We calculate the minimum direct gaps of 14 crystals of three elements with TASK in GPAW 26.7.0 and collect the values in the table below. The structures come from a prior relaxation with r2SCAN. Unlike the other columns, the mean atomic mass follows directly from the formula.

```
crystal           structure  minimum direct gap (eV)  mean atomic mass (u)
TiGeO4                 Pnc2                      3.6                    31
Zr3HfS8               P-43m                      1.9                    59
NaNbO3     cubic perovskite                      3.2                    33
Na3TeF                Pm-3m                      5.4                    43
NaIrS2                P-3m1                      1.9                    70
ZnBeSe2              Pmn2_1                      3.8                    58
ZrPdSn         half-Heusler                      1.5                   105
CaMgO2                 Pmmn                      6.1                    24
Cd4Se3S               P-43m                      2.1                    90
Lu4Ti3O12               R-3                      3.5                    54
HfGeO4               I4_1/a                      5.9                    53
TiSiO4                P-6m2                      4.9                    23
TaRuSb         half-Heusler                      2.4                   135
SrSnO3     cubic perovskite                      3.8                    51
```

A larger minimum direct gap tends to go with a lower mean atomic mass. HfGeO4 and TiGeO4 go against this tendency: HfGeO4 has the larger minimum direct gap (5.9 eV against 3.6 eV), yet its mean atomic mass is higher (53 u against 31 u). A further counterexample comes from ZnBeSe2 and NaNbO3. The minimum direct gap of ZnBeSe2 (3.8 eV) exceeds that of NaNbO3 (3.2 eV), yet ZnBeSe2 has a mean atomic mass of 58 u, which is higher than the 33 u of NaNbO3.